Calculated values of the maximum shift of a host atom and gap between filled and empty levels are reported for 9 oxygen interstitials. VASP was used throughout, with PBE as the method.

```
crystal    crystal structure                            defect  max. shift of a host atom (Å)  gap between filled and empty levels (eV)
Lu2Si2O7                C2/m  O interstitial, cell of 34 atoms                          0.469                                     4.082
HfZnO3                   R3c  O interstitial, cell of 41 atoms                          1.060                                     3.531
HfO2                  P2_1/c  O interstitial, cell of 25 atoms                          0.679                                     3.514
NaLiO               P6_3/mmc  O interstitial, cell of 25 atoms                          0.728                                     3.339
TeO2                P4_32_12  O interstitial, cell of 25 atoms                          0.331                                     1.992
MgCdSn2O6                 R3  O interstitial, cell of 41 atoms                          0.784                                     1.331
SnO2                P4_2/mnm  O interstitial, cell of 25 atoms                          0.730                                     0.769
B2SbAs                 P-4m2  O interstitial, cell of 33 atoms                          0.483                                     0.707
Si4Sn                     Cm  O interstitial, cell of 31 atoms                          0.407                                     0.551
```

The gap between filled and empty levels ranges from 0.551 eV for the O interstitial in Si4Sn to 4.082 eV for the O interstitial in Lu2Si2O7. No consistent trend linking the gap between filled and empty levels to the maximum shift of a host atom can be identified from the values listed. The mean gap between filled and empty levels amounts to 0.884 eV for the 3 crystals that contain tin and to 2.861 eV for the others.